Calculated maximum gap near the Fermi level and defect formation energy of point defects in crystals that contain tin

The values below are calculated with PBE+D3(BJ) in GPAW 26.7.0 and cover the maximum gap near the Fermi level and defect formation energy of 13 point defects in crystals that contain tin.

| crystal | crystal structure | defect | max. gap near the Fermi level (eV) | defect formation energy (eV) |
|---|---|---|---|---|
| SnS2 | CdI2 type | Sn vacancy, −2.4% biaxial strain in the (0001) plane, cell of 26 atoms | 0.269 | 4.5 |
| PtSnS4 | P2/m | S vacancy (next to 2 Pt and 1 Sn), cell of 23 atoms | 0.273 | 2.1 |
| TiSnSe4 | P3m1 | Se-on-Ti antisite, cell of 24 atoms | 0.346 | 3.6 |
| HfSnSe4 | P-3m1 | F interstitial, cell of 25 atoms | 0.447 | -1.6 |
| Sn2Se3S | P3m1 | S-on-Se antisite (site 1 of 3), cell of 24 atoms | 0.617 | -0.3 |
| ZnSnSe2 | R3m | Zn-on-Sn antisite, cell of 28 atoms | 0.618 | 0.2 |
| HfSn3SeS7 | P3m1 | Se-on-S antisite (site 4 of 7), cell of 36 atoms | 0.635 | 0.3 |
| PtSn2S6 | P-3m1 | Sn-on-Pt antisite, cell of 36 atoms | 0.648 | -0.5 |
| Sn2SeS3 | P3m1 | Se-on-Sn antisite (next to 3 S and 3 Se), cell of 24 atoms | 0.727 | 1.8 |
| Sn4SeS7 | Pm | Se-on-S antisite (site 7 of 7), cell of 24 atoms | 0.807 | 0.3 |
| ZrSnS4 | P3m1 | Zr vacancy, cell of 23 atoms | 1.114 | 6.8 |
| MgSn2O3 | P2_1/m | Mg-on-Sn antisite (site 1 of 2), cell of 24 atoms | 1.483 | -1.9 |
| MgSnO2 | P2_1/m | Mg vacancy (4-fold site), cell of 31 atoms | 2.249 | 5.9 |

Knowing the maximum gap near the Fermi level of a crystal here says little about its defect formation energy. Of all crystals listed, the Mg vacancy in MgSnO2 shows the largest maximum gap near the Fermi level, at 2.249 eV, while the Sn vacancy in SnS2 shows the smallest, at 0.269 eV. We treat the defects as neutral and take the pure elements as the reservoirs for exchanged atoms.